## Crystals of three elements: density, volume per atom and formation energy

For 9 crystals of three elements, the table gives density, volume per atom and formation energy as calculated with PBE+D3(BJ) in GPAW. The mean atomic mass follows directly from each formula.

```
crystal   structure  mean atomic mass (u)  density (g/cm³)  volume per atom (Å³)  formation energy (eV/atom)
ZrMo3S8        Pmm2                    53             4.86                  18.1                       -1.06
BiSbS4        P-6m2                    76             5.63                  22.6                       -0.04
ZnSn3O4        Pmm2                    61             5.86                  17.2                       -1.24
Be4TeSe7      F-43m                    60             4.20                  23.6                       -0.22
Sb6TeSe5       P3m1                   104             6.35                  27.3                       -0.20
Bi3SbTe6         Cm                   151             7.64                  32.9                       -0.20
Ta2Te3S        P3m1                   129             9.12                  23.6                       -0.51
SrZrTe6        Amm2                   118             6.76                  29.0                       -0.71
HgCdSe2      P6_3mc                   118             6.74                  29.0                       -0.37
```

The mean atomic mass mostly rises with the density: a higher density tends to mean a higher mean atomic mass. Exceptions exist. For ZrMo3S8, the density is 4.86 g/cm³ and the mean atomic mass 53 u, for Be4TeSe7 they are 4.20 g/cm³ and 60 u, so the density of ZrMo3S8 is higher while its mean atomic mass is lower. The lower density of Be4TeSe7 compared with ZrMo3S8 comes from its volume per atom, 23.6 Å³ against 18.1 Å³. This more than offsets its heavier atoms. At 9.12 g/cm³, the density of Ta2Te3S is the highest in the table. At 4.20 g/cm³, that of Be4TeSe7 is the lowest.